Table of calculated minimum direct gap and volume per atom: crystals that contain selenium

We calculate the minimum direct gap and volume per atom of 9 crystals that contain selenium with PBEsol, using VASP, and collect the values in the table below.

```json
[
  {"crystal": "SnPb2Te2Se", "structure": "P-3m1", "minimum direct gap (eV)": 0.2, "volume per atom (Å³)": 30.9},
  {"crystal": "Zn3HgTe2SeS", "structure": "Cm", "minimum direct gap (eV)": 0.4, "volume per atom (Å³)": 25.8},
  {"crystal": "Cd4TeSe2S", "structure": "Pmm2", "minimum direct gap (eV)": 0.4, "volume per atom (Å³)": 28.7},
  {"crystal": "Rb2CaHfSe4", "structure": "C2/m", "minimum direct gap (eV)": 1.0, "volume per atom (Å³)": 28.3},
  {"crystal": "NaAsSe2", "structure": "R3m", "minimum direct gap (eV)": 1.2, "volume per atom (Å³)": 22.9},
  {"crystal": "CsHfCu3Se4", "structure": "P-43m", "minimum direct gap (eV)": 1.2, "volume per atom (Å³)": 28.1},
  {"crystal": "LiHSe", "structure": "Pmc2_1", "minimum direct gap (eV)": 2.5, "volume per atom (Å³)": 17.7},
  {"crystal": "K2CdSe2O6", "structure": "R-3m", "minimum direct gap (eV)": 4.0, "volume per atom (Å³)": 16.1},
  {"crystal": "Na2SeO3", "structure": "P321", "minimum direct gap (eV)": 4.3, "volume per atom (Å³)": 14.3}
]
```

Ranking the crystals by volume per atom and by minimum direct gap gives broadly opposite orders, with a larger volume per atom usually meaning a smaller minimum direct gap. The tendency does not hold between Rb2CaHfSe4 and Zn3HgTe2SeS: the volume per atom is 28.3 Å³ for Rb2CaHfSe4 and 25.8 Å³ for Zn3HgTe2SeS, but the minimum direct gap is 1.0 eV for Rb2CaHfSe4 and 0.4 eV for Zn3HgTe2SeS, so Rb2CaHfSe4 has the larger minimum direct gap. Na2SeO3 marks the lower end of the volume per atom values with 14.3 Å³, and SnPb2Te2Se the upper end with 30.9 Å³.